Below are 11 crystals that contain bismuth. Their volume per atom and density were calculated with PBEsol. The program was Quantum ESPRESSO. Unlike the other values, the mean atomic mass is fixed by the formula.

| crystal | volume per atom (Å³) | density (g/cm³) | mean atomic mass (u) |
|---|---|---|---|
| Ca2NbBiO6 (Pmm2) | 16.4 | 4.84 | 47.80 |
| Ca2NbBiO6 (P4/mmm) | 14.7 | 5.41 | 47.80 |
| Al2Ga3Bi2Sb3 (R3m) | 29.9 | 5.80 | 104.64 |
| AgBiSCl2 (Cmcm) | 23.3 | 5.99 | 83.96 |
| AlGaBi2 (R3m) | 31.9 | 6.69 | 128.67 |
| CdBiClO2 (Cmcm) | 17.8 | 7.25 | 77.77 |
| TlBiSe2 (R-3m) | 28.7 | 8.27 | 142.83 |
| TiAlBi2O6 (Fm-3m) | 11.3 | 8.63 | 58.88 |
| GaIn5Bi6 (P-4m2) | 28.6 | 9.17 | 158.14 |
| Bi2O3 (P-42_1c) | 16.8 | 9.23 | 93.19 |
| GaPb2BiO6 (P4/mmm) | 13.5 | 9.70 | 78.91 |

As a rule, a larger volume per atom goes with a higher mean atomic mass in this table. Not every pair follows the trend. For Ca2NbBiO6 (Pmm2), the volume per atom is 16.4 Å³ and the mean atomic mass is 47.80 u. For GaPb2BiO6, they are 13.5 Å³ and 78.91 u. So Ca2NbBiO6 (Pmm2) has the larger volume per atom but the lower mean atomic mass. The largest volume per atom in the table belongs to AlGaBi2, at 31.9 Å³. The smallest belongs to TiAlBi2O6, at 11.3 Å³. 6 crystals in the table contain oxygen. Their mean volume per atom is 15.1 Å³. The mean for the others is 28.5 Å³.